### Computed values of density and volume per atom for crystals of space group P3m1

This table records the density and volume per atom calculated for 10 crystals of space group P3m1. SevenNet 0.13.0 was used with SevenNet-l3i5 throughout. The mean atomic mass in the table was not a result of the calculations but followed from the formula.

```json
[
  {"crystal": "TiC", "density (g/cm³)": 4.5, "volume per atom (Å³)": 11.2, "mean atomic mass (u)": 29.94},
  {"crystal": "AlBSb2", "density (g/cm³)": 4.8, "volume per atom (Å³)": 24.2, "mean atomic mass (u)": 70.33},
  {"crystal": "SnGeSiC", "density (g/cm³)": 5.1, "volume per atom (Å³)": 18.8, "mean atomic mass (u)": 57.86},
  {"crystal": "MgCd2O3", "density (g/cm³)": 5.3, "volume per atom (Å³)": 15.5, "mean atomic mass (u)": 49.52},
  {"crystal": "GaIn2BiP2", "density (g/cm³)": 5.6, "volume per atom (Å³)": 28.4, "mean atomic mass (u)": 95.05},
  {"crystal": "In3SbAsN", "density (g/cm³)": 5.8, "volume per atom (Å³)": 26.5, "mean atomic mass (u)": 92.52},
  {"crystal": "BeCd3O4", "density (g/cm³)": 5.8, "volume per atom (Å³)": 14.6, "mean atomic mass (u)": 51.28},
  {"crystal": "NbCrCN", "density (g/cm³)": 7.1, "volume per atom (Å³)": 10.0, "mean atomic mass (u)": 42.73},
  {"crystal": "TaSiC2", "density (g/cm³)": 7.8, "volume per atom (Å³)": 12.4, "mean atomic mass (u)": 58.26},
  {"crystal": "InCoNi", "density (g/cm³)": 9.1, "volume per atom (Å³)": 14.1, "mean atomic mass (u)": 77.48}
]
```

Of the crystals in the table, GaIn2BiP2 had the largest volume per atom, at 28.4 Å³, and NbCrCN the smallest, at 10.0 Å³. In most cases, a larger volume per atom went with a higher mean atomic mass. The tendency did not hold for SnGeSiC and InCoNi. SnGeSiC had a volume per atom of 18.8 Å³ and a mean atomic mass of 57.86 u, while InCoNi had 14.1 Å³ and 77.48 u, so the larger volume per atom came with the lower mean atomic mass. The 3 crystals that contain indium had a mean volume per atom of 23.0 Å³, the others one of 15.2 Å³.